# Computed values: density and mean nearest-neighbour distance of crystals of space group Cmcm

VASP was used with PBE to calculate the density and mean nearest-neighbour distance of 13 crystals of space group Cmcm. The table gives the results. The mean atomic mass was worked out from the formula. The calculations did not produce it.

| crystal | mean atomic mass (u) | density (g/cm³) | mean nearest-neighbour distance (Å) |
|---|---|---|---|
| CaTi2PbO6 | 43.90 | 6.064 | 2.09 |
| ZrCu | 77.39 | 7.276 | 2.66 |
| MgV2O4 | 27.17 | 4.688 | 2.01 |
| NaClO4 | 20.41 | 2.377 | 1.62 |
| LiZrCuS3 | 42.98 | 3.883 | 2.41 |
| NbPO4 | 31.31 | 4.587 | 1.64 |
| Fe2PdPt | 103.30 | 12.327 | 2.68 |
| InCd2C | 87.91 | 6.667 | 2.49 |
| Lu3TaO7 | 74.35 | 9.783 | 2.07 |
| Si3Sn | 50.74 | 3.545 | 2.45 |
| MoTeO6 | 39.94 | 4.788 | 1.90 |
| SrPbO3 | 68.56 | 7.556 | 2.28 |
| MgZr2O5 | 35.84 | 4.331 | 2.04 |

For Fe2PdPt, the mean nearest-neighbour distance is 2.68 Å. No other crystal here reaches that. At the other end stands NaClO4, with 1.62 Å. The mean atomic mass tends to follow the mean nearest-neighbour distance. It is mostly higher where the mean nearest-neighbour distance is larger. LiZrCuS3 and Lu3TaO7 break the tendency. With 2.41 Å, the mean nearest-neighbour distance of LiZrCuS3 is larger than the 2.07 Å of Lu3TaO7. Its mean atomic mass, 42.98 u, is lower than the 74.35 u of Lu3TaO7. InCd2C and Si3Sn have nearly the same mean nearest-neighbour distance, 2.49 Å and 2.45 Å. Their mean atomic mass differs clearly, 87.91 u against 50.74 u.